# Table of band gap, formation energy and effective hole mass for crystals that contain oxygen

The table lists the band gap, formation energy and effective hole mass of 12 crystals that contain oxygen. All values were calculated with LDA in Quantum ESPRESSO.

```
crystal            band gap (eV)  formation energy (eV/atom)  hole mass (mₑ)
LiLaSb2O7 (I-4m2)           0.31                      −2.185             4.5
K2SeO (P6_3mc)              0.80                      −1.134             1.0
ZnO (rock salt)             1.11                      −1.581             0.7
Mn2P2O7 (P2_1/c)            1.27                      −2.186             1.6
ScVPb2O6 (Amm2)             1.84                      −2.489             0.5
Mg4ZnCdO6 (P2/m)            2.63                      −2.478             1.0
YAgS2O8 (Amm2)              2.77                      −2.068             1.5
SrHfO3 (P4/mbm)             3.71                      −3.770             1.2
Si3SnO8 (Immm)              3.89                      −2.740             1.3
YScTa2O8 (P2)               4.05                      −3.587             2.0
La2MgHfO6 (R-3)             4.45                      −3.713             1.1
MgO (rock salt)             5.04                      −3.081             0.9
```

The highest formation energy here is −1.134 eV/atom, for K2SeO. The lowest is −3.770 eV/atom, for SrHfO3. In this table, the formation energy tends to be lower where the band gap is larger. MgO has a larger band gap than SrHfO3, at 5.04 eV against 3.71 eV. Yet its formation energy is higher, at −3.081 eV/atom against −3.770 eV/atom.